**Lattice parameter b and lattice parameter a across crystals of space group C222 that contain oxygen**

Using MACE with MACE-MPA-0+D3(BJ), we calculated the lattice parameter b and lattice parameter a of 8 crystals of space group C222 that contain oxygen. The table summarises these values. The mean atomic mass is not a calculated result. It follows directly from the chemical formula.

```
crystal       b (Å)  mean atomic mass (u)  a (Å)
Zr2GeO6     10.1873                 39.01  6.068
Zr2HfSnO8   10.6938                 50.64  5.679
ZrHf2TiO8   10.3898                 52.01  5.599
Zr2HfGeO8   10.4129                 46.80  5.573
Zr2HfSiO8   10.1766                 43.08  5.498
HfTi3O8      9.8601                 37.51  5.446
ZrSi2O6     10.0296                 27.04  5.181
ZrSi4GeO12   9.3863                 26.01  5.166
```

For the lattice parameter a, the two extremes are Zr2GeO6, at 6.068 Å, and ZrSi4GeO12, at 5.166 Å. There is a general tendency for the lattice parameter b to be larger in crystals whose lattice parameter a is larger. Compare Zr2GeO6 with Zr2HfGeO8. Although the lattice parameter a of Zr2GeO6 (6.068 Å) is larger than that of Zr2HfGeO8 (5.573 Å), the lattice parameter b of Zr2GeO6 (10.1873 Å) is smaller than that of Zr2HfGeO8 (10.4129 Å).